Calculated values of band gaps for a set of crystals that contain yttrium

This table collects 9 crystals that contain yttrium. Their band gaps were calculated with Quantum ESPRESSO at the PBE level. The structures used here were relaxed beforehand with PBEsol. Mean atomic masses are taken from the formulas and are not part of the calculated output.

```
crystal,structure,mean atomic mass (u),band gap (eV)
YIn3N4,Pm-3m,61.17,0.0
KYO2,R-3m,40.00,4.1
Y2Si2O7,P2_1/m,31.45,5.4
Y3Sc2GaN6,P3m1,42.53,0.3
Li2YB2C,I4/mmm,22.74,0.0
LaYSc2O6,I-42m,41.37,3.3
Y2Hf2O7,Fd-3m,58.80,3.3
YHf2InO7,C2,61.15,3.5
Y4P2O3,P-6m2,51.73,0.0
```

We see no clear connection between band gap and mean atomic mass across these crystals.